For 12 crystals of space group I-4m2 that contain selenium, we calculated the volume per atom, elastic constant C12 and Debye temperature. The calculations used PET-OMat-S and were carried out in UPET.

| crystal | volume per atom (Å³) | C12 (GPa) | elastic Debye temperature (K) |
|---|---|---|---|
| Hg5TeSe4 | 32.0 | 20 | 146 |
| Cd5TeSe4 | 31.1 | 24 | 179 |
| Zn5Se2S3 | 21.5 | 27 | 312 |
| Mg5Se3S2 | 25.4 | 29 | 279 |
| Mn3SeS2 | 23.7 | 27 | 265 |
| MgZn2Se3 | 24.7 | 24 | 261 |
| Zn3SeS2 | 21.3 | 27 | 319 |
| Mg2HgTe2Se | 32.5 | 22 | 176 |
| BeCd2Te2Se | 29.3 | 21 | 207 |
| Al2CuAsSe2 | 22.6 | 30 | 320 |
| Zn5TeSe2S2 | 23.3 | 25 | 279 |
| Sc2AgAsSe2 | 28.3 | 41 | 135 |

The Debye temperature and the volume per atom mostly pull in opposite directions. A higher Debye temperature usually comes with a smaller volume per atom. Cd5TeSe4 and Sc2AgAsSe2 break the pattern. The Debye temperature of Cd5TeSe4, 179 K, is higher than the 135 K of Sc2AgAsSe2. Even so, its volume per atom is larger: 31.1 Å³ against 28.3 Å³.